### Calculated basal-plane product of resistivity and mean free path, elastic constant C11 and minimum optical phonon frequency of crystals of space group P4mm

The table lists the calculated basal-plane product of resistivity and mean free path, elastic constant C11 and minimum optical phonon frequency of 13 crystals of space group P4mm, obtained with PBEsol in the unnamed code.

| crystal | basal-plane product of resistivity and mean free path (×10⁻¹⁶ Ω m²) | C11 (GPa) | min. optical phonon at Γ (cm⁻¹) |
|---|---|---|---|
| TaWSi2Ge2 | 16.33 | 325.4 | 128 |
| TiNbPtRu | 13.98 | 358.7 | 91 |
| ZrTaV2Ge2 | 13.89 | 229.8 | 94 |
| NbCuRhRu | 12.44 | 321.1 | 127 |
| TiTaAlRh | 12.37 | 339.4 | 117 |
| TiCoCu2 | 11.22 | 201.5 | 157 |
| AlCoCu2 | 10.33 | 186.8 | 184 |
| Nb2W2CN | 10.23 | 537.3 | 125 |
| TiAlCoCu | 9.64 | 227.1 | 149 |
| TaAlNiRu | 8.30 | 274.2 | 134 |
| TiIrRuW | 7.66 | 337.1 | 89 |
| TaAlNiCu | 6.02 | 220.3 | 138 |
| TiTaW2 | 5.15 | 339.6 | 111 |

In general, the elastic constant C11 is lower for crystals whose minimum optical phonon frequency is higher. One exception is Nb2W2CN, whose minimum optical phonon frequency (125 cm⁻¹) is higher than that of TiIrRuW (89 cm⁻¹) while its elastic constant C11 (537.3 GPa) is higher than that of TiIrRuW (337.1 GPa). The same holds for TaWSi2Ge2 and ZrTaV2Ge2: although the minimum optical phonon frequency of TaWSi2Ge2 (128 cm⁻¹) is higher than that of ZrTaV2Ge2 (94 cm⁻¹), the elastic constant C11 of TaWSi2Ge2 (325.4 GPa) is higher than that of ZrTaV2Ge2 (229.8 GPa).